Calculated with PBE in CP2K, the surface energy and work function of 9 films with (100) faces are collected in the table below.

| crystal | crystal structure | film | surface energy (J/m²) | work function (eV) |
|---|---|---|---|---|
| LaNiSi(100) | I4_1md | 10.5 Å | 1.30 | 3.329 |
| AlCu3(100) | Pmmn | 8.5 Å | 1.31 | 4.800 |
| PdPtSi2(100) | Pmn2_1 | 5.4 Å | 1.41 | 4.719 |
| CoNiMoSi6(100) | I4mm | 3.6 Å | 1.44 | 4.537 |
| Ti2Si3Ge(100) | C2 | 4.2 Å | 1.47 | 4.352 |
| W2MoSi6(100) | Fmmm | 4.6 Å | 2.24 | 4.685 |
| VCo2NiSi2(100) | Pmn2_1 | 7.3 Å | 2.27 | 4.733 |
| NbV(100) | Cmmm | 6.4 Å | 2.43 | 3.550 |
| TaMo(100) | Cmmm | 6.5 Å | 3.34 | 3.898 |

In this table, the surface energy and the work function show no clear relation. TaMo(100) has the highest surface energy, 3.34 J/m², while LaNiSi(100) has the lowest, 1.30 J/m².